### Survey of minimum direct gap and surface energy across films with (001) faces

This section reports calculated minimum direct gap and surface energy for 17 films with (001) faces. All values come from PBEsol calculations carried out in SIESTA.

\begin{tabular}{lrrrr}
\hline
crystal & crystal structure & film & minimum direct gap (eV) & surface energy (J/m²) \\
\hline
CsReO4(001) & I4\_1/amd & 14.7 Å & 4.124 & 0.2 \\
NaF(001) & rock salt & 13.9 Å & 6.074 & 0.3 \\
PbF2(001) & P4\_12\_12 & 10.0 Å & 4.192 & 0.4 \\
BaSe(001) & rock salt & 13.1 Å & 2.166 & 0.4 \\
PtI2(001) & P2\_1/c & 10.2 Å & 0.504 & 0.5 \\
ZnP2(001) & P4\_12\_12 & 13.8 Å & 1.822 & 0.7 \\
ZnO(001) & rock salt & 10.7 Å & 2.427 & 1.0 \\
LuNbO4(001) & P2/c & 5.2 Å & 3.900 & 1.1 \\
YNbO4(001) & P2/c & 10.5 Å & 3.499 & 1.1 \\
LiGaO2(001) & I4\_1/amd & 10.7 Å & 1.949 & 1.3 \\
AlGaO3(001) & C2/m & 22.2 Å & 1.904 & 1.6 \\
PtP2(001) & Pa-3 & 5.7 Å & 0.515 & 1.6 \\
BeInN(001) & Cmce & 5.0 Å & 1.055 & 1.7 \\
HfO2(001) & Pbca & 10.1 Å & 3.337 & 1.9 \\
LiAlO2(001) & P4\_12\_12 & 7.8 Å & 3.776 & 1.9 \\
YTaO4(001) & P2\_1 & 5.3 Å & 3.257 & 2.0 \\
SiO2(001) & P4\_12\_12 & 7.0 Å & 3.681 & 2.1 \\
\hline
\end{tabular}

The minimum direct gap and the surface energy do not appear to be related in any consistent way here. The largest minimum direct gap in the table belongs to NaF(001) (6.074 eV). The smallest minimum direct gap belongs to PtI2(001) (0.504 eV).